For 12 crystals that contain barium, the elastic constant C44 and band gap were calculated with AM05, using SIESTA 5.4.2. The results are collected in the table that follows. With AM05, calculated band gaps usually come out smaller than experiment shows.

```
crystal                    C44 (GPa)  band gap (eV)
BaClF (P4/nmm)                  18.9           5.81
KBaI2Br (P4/mmm)                 1.3           3.57
Ba2TaAlO6 (Fm-3m)              135.3           3.56
Ba2ZrHfO6 (P4/mmm)              92.2           3.17
BaSnO3 (R-3)                    33.8           2.64
BaTiO3 (R3m)                    52.6           2.33
BaO (rock salt)                 38.0           2.04
BaMg2Sb2 (P-3m1)                29.3           1.13
BaMg2Bi2 (P-3m1)                25.2           0.58
Ba3SnO (Pm-3m)                  29.2           0.00
Ba3GeO (Pm-3m)                  25.0           0.00
BaNbO3 (cubic perovskite)       86.8           0.00
```

Similar band gaps of 3.57 eV and 3.56 eV conceal a clear difference in elastic constant C44 between KBaI2Br and Ba2TaAlO6: 1.3 GPa compared with 135.3 GPa. In this table, the band gap and the elastic constant C44 show no clear relation to each other.